Computed minimum optical phonon frequency, mean nearest-neighbour distance and maximum zone-centre phonon frequency without LO shift across crystals that contain gallium

For 6 crystals that contain gallium, the table gives minimum optical phonon frequency, mean nearest-neighbour distance and maximum zone-centre phonon frequency without LO shift. The values come from PET-MAD-S 1.6 calculations that I run in UPET.

| crystal | min. optical phonon at Γ (cm⁻¹) | mean nearest-neighbour distance (Å) | max. phonon at Γ, no LO shift (cm⁻¹) |
|---|---|---|---|
| YScGaN3 (C2/m) | −168.1 | 2.10 | 742.9 |
| GaIn3BiP3 (Pmm2) | 41.5 | 2.53 | 329.2 |
| GaIn3As2N2 (Pmm2) | 49.4 | 2.26 | 485.2 |
| Sc3GaN4 (Pm) | 95.6 | 2.06 | 656.9 |
| GaBAsP (P3m1) | 117.5 | 2.15 | 664.0 |
| YAlGa2N4 (P-42m) | 179.3 | 1.98 | 724.4 |

YAlGa2N4 has the smallest mean nearest-neighbour distance, 1.98 Å, and GaIn3BiP3 the largest, 2.53 Å. I see a tendency for the mean nearest-neighbour distance to be smaller in crystals whose maximum zone-centre phonon frequency without LO shift is higher. Against this tendency, YScGaN3 has a higher maximum zone-centre phonon frequency without LO shift than Sc3GaN4 (742.9 cm⁻¹ against 656.9 cm⁻¹) and yet a larger mean nearest-neighbour distance (2.10 Å against 2.06 Å).

A negative phonon frequency in this table stands for an imaginary frequency. It indicates that the structure does not remain stable in this form.